**Table of band gaps for crystals that contain oxygen**

Here are band gaps for 9 crystals that contain oxygen. The calculations used optB86b-vdW and were carried out in VASP. The structures used here come from an earlier relaxation with r2SCAN. Mean atomic masses were not calculated by the method. They are taken from the formula.

| crystal | structure | band gap (eV) | mean atomic mass (u) |
|---|---|---|---|
| SiGe3O8 | P2/m | 2.444 | 31.16 |
| Sc2SiGeO7 | Cm | 4.457 | 27.51 |
| SiO2 | P3_221 | 5.915 | 20.03 |
| PbO2 | Pa-3 | 0.000 | 79.73 |
| YNbO4 | C2/c | 3.646 | 40.97 |
| Zr3SiO8 | P2/m | 2.677 | 35.81 |
| SrO2 | I4/mmm | 2.958 | 39.87 |
| Al2O3 | R-3c | 6.352 | 20.39 |
| Zr3O | P6_322 | 0.000 | 72.42 |

Crystals with a larger band gap mostly have a lower mean atomic mass. Compare YNbO4 with SiGe3O8. The band gap of YNbO4, 3.646 eV, is larger than the 2.444 eV of SiGe3O8. The mean atomic mass of YNbO4, 40.97 u, is higher than the 31.16 u of SiGe3O8. This goes against the tendency.